This table covers 8 antimony vacancies. For each of them it gives the maximum shift of a host atom, defect formation energy and outward shift of the neighbours. The values come from PBEsol calculations run in VASP.

| crystal | crystal structure | defect | max. shift of a host atom (Å) | defect formation energy (eV) | mean outward shift of neighbours (Å) |
|---|---|---|---|---|---|
| BaSb2O6 | P-31m | Sb vacancy, cell of 26 atoms | 0.28 | 13.549 | 0.2 |
| Sr2AlSbO6 | Fm-3m | Sb vacancy, cell of 39 atoms | 0.24 | 12.199 | 0.1 |
| Cd2Sb2O7 | Fd-3m | Sb vacancy, cell of 43 atoms | 0.64 | 12.911 | −0.1 |
| Al6Sb5As | Pm | Sb vacancy (site 4 of 5), cell of 23 atoms | 0.89 | 3.126 | −0.2 |
| Ga4SbAsP2 | I-4 | Sb vacancy, cell of 31 atoms | 0.77 | 2.795 | −0.2 |
| AlGaInSb3 | P3m1 | Sb vacancy (next to 1 Al and 3 In), cell of 23 atoms | 0.53 | 2.094 | −0.3 |
| Al2Ga2Sb3As | Pm | Sb vacancy (site 3 of 3), cell of 31 atoms | 0.92 | 2.357 | −0.4 |
| In3SbP2 | I-4m2 | Sb vacancy, cell of 29 atoms | 0.59 | 1.262 | −0.5 |

No crystal in the table exceeds the outward shift of the neighbours of the Sb vacancy in BaSb2O6, which is 0.2 Å. None falls below that of the Sb vacancy in In3SbP2, which is −0.5 Å. In most pairs of crystals, the one with the higher defect formation energy also has the larger outward shift of the neighbours. The Sb vacancy in Cd2Sb2O7 does not fit this pattern when set beside the Sb vacancy in Sr2AlSbO6. Its defect formation energy is higher, 12.911 eV against 12.199 eV. Its outward shift of the neighbours is smaller, −0.1 Å against 0.1 Å. The defects are neutral. Their energies refer to atoms exchanged with the pure elements.